**Table of band gap and lattice parameter a for crystals of space group Pm-3m that contain oxygen**

The table below lists the band gap and lattice parameter a of 13 crystals of space group Pm-3m that contain oxygen, calculated with r2SCAN in VASP. No calculation is needed for the mean atomic mass, which is fixed by the formula of each crystal.

| crystal | band gap (eV) | mean atomic mass (u) | a (Å) |
|---|---|---|---|
| Cr3GaO | 0.0 | 48.34 | 3.8127 |
| Li3ClO | 5.6 | 14.45 | 3.8538 |
| CaMg3O4 | 4.4 | 22.12 | 4.3991 |
| Na3ClO | 2.7 | 24.08 | 4.4575 |
| SrMg3O4 | 2.8 | 28.07 | 4.5680 |
| BaMg3O4 | 0.8 | 34.28 | 4.7652 |
| Cd3HgO4 | 0.0 | 75.23 | 4.7660 |
| SiPb3O | 0.0 | 133.14 | 4.9417 |
| Hf3GeO8 | 0.0 | 61.34 | 4.9810 |
| CeHf3O8 | 2.4 | 66.97 | 5.1344 |
| K3IO | 1.6 | 52.04 | 5.3009 |
| Ce3HfO8 | 2.1 | 60.57 | 5.3362 |
| Rb3AuO | 0.3 | 93.87 | 5.5159 |

On the whole, mean atomic mass increases along with lattice parameter a: where the lattice parameter a is larger, the mean atomic mass is usually higher too. A counterexample is given by K3IO and Cd3HgO4. Although K3IO has the larger lattice parameter a (5.3009 Å against 4.7660 Å), a lower mean atomic mass is obtained for it (52.04 u against 75.23 u). Likewise, for Ce3HfO8 and SiPb3O the lattice parameter a is larger for Ce3HfO8 (5.3362 Å against 4.9417 Å), while the mean atomic mass of Ce3HfO8 is lower (60.57 u against 133.14 u). A pair with nearly identical lattice parameter a is SiPb3O and Hf3GeO8, at 4.9417 Å and 4.9810 Å. Their values of mean atomic mass, 133.14 u and 61.34 u, are quite different. A steady increase in lattice parameter a is seen when one element is replaced by the next one down its group: CaMg3O4 4.3991 Å, SrMg3O4 4.5680 Å, BaMg3O4 4.7652 Å. Averaged over the 3 crystals that contain hafnium, the lattice parameter a comes to 5.1505 Å, while the other crystals give a mean of 4.6381 Å.